# Crystals of space group P6_3/mmc: electron–phonon coupling constant, mean nearest-neighbour distance and basal-plane phonon-limited resistivity at 300 K

Here are the calculated electron–phonon coupling constant, mean nearest-neighbour distance and basal-plane phonon-limited resistivity at 300 K of 8 crystals of space group P6_3/mmc. Method: r2SCAN, run in the unnamed code.

| crystal | electron–phonon coupling λ | mean nearest-neighbour distance (Å) | basal-plane phonon-limited resistivity at 300 K (μΩ cm) |
|---|---|---|---|
| Ti3AlN2 | 0.566 | 2.2025 | 67.2 |
| Ni3Ge | 0.208 | 2.4842 | 22.6 |
| Ta2Al3Pt | 0.159 | 2.6277 | 32.2 |
| Zr2S | 0.303 | 2.6524 | 59.2 |
| VIr3 | 0.252 | 2.6658 | 14.1 |
| Ru3Mo | 0.783 | 2.6772 | 29.8 |
| Ag3Pd | 0.098 | 2.8446 | 2.1 |
| MgAg3 | 0.193 | 2.9085 | 3.8 |

- In mean nearest-neighbour distance, Ti3AlN2 sits at the bottom with 2.2025 Å. MgAg3 sits at the top with 2.9085 Å.
- The mean nearest-neighbour distance and the basal-plane phonon-limited resistivity at 300 K mostly run against each other: a larger mean nearest-neighbour distance usually means a lower basal-plane phonon-limited resistivity at 300 K.
- The trend fails for Zr2S and Ni3Ge. Zr2S has the larger mean nearest-neighbour distance of the two, 2.6524 Å against 2.4842 Å. Still, its basal-plane phonon-limited resistivity at 300 K is higher, at 59.2 μΩ cm against 22.6 μΩ cm.
- The mean nearest-neighbour distance of Zr2S is 2.6524 Å, close to the 2.6658 Å of VIr3. Yet the basal-plane phonon-limited resistivity at 300 K is 59.2 μΩ cm for Zr2S and 14.1 μΩ cm for VIr3.